### Shear modulus, mean nearest-neighbour distance, bulk modulus and density for crystals that contain silicon

Below are 6 crystals that contain silicon with their shear modulus, mean nearest-neighbour distance, bulk modulus and density. All values are calculated: RPBE, run in VASP 6.6.1.

```
crystal    structure  shear modulus (GPa)  mean nearest-neighbour distance (Å)  bulk modulus (GPa)  density (g/cm³)
MgSiSbN         P3m1                 29.9                               2.0676                  53            3.775
SiGe     zinc blende                 54.0                               2.4483                  70            3.701
RuSi       CsCl type                103.8                               2.5535                 249            8.367
SiC      zinc blende                184.2                               1.9044                 206            3.131
Si3Sn5         P-43m                 30.3                               2.7016                  45            4.553
CoSi2       fluorite                 63.8                               2.3310                 171            4.901
```

The bulk modulus ranges from 45 GPa for Si3Sn5 to 249 GPa for RuSi. A higher shear modulus tends to go with a higher bulk modulus, though not in every case. SiC and RuSi go against this. SiC has the higher shear modulus (184.2 GPa against 103.8 GPa), yet its bulk modulus is lower: 206 GPa against 249 GPa.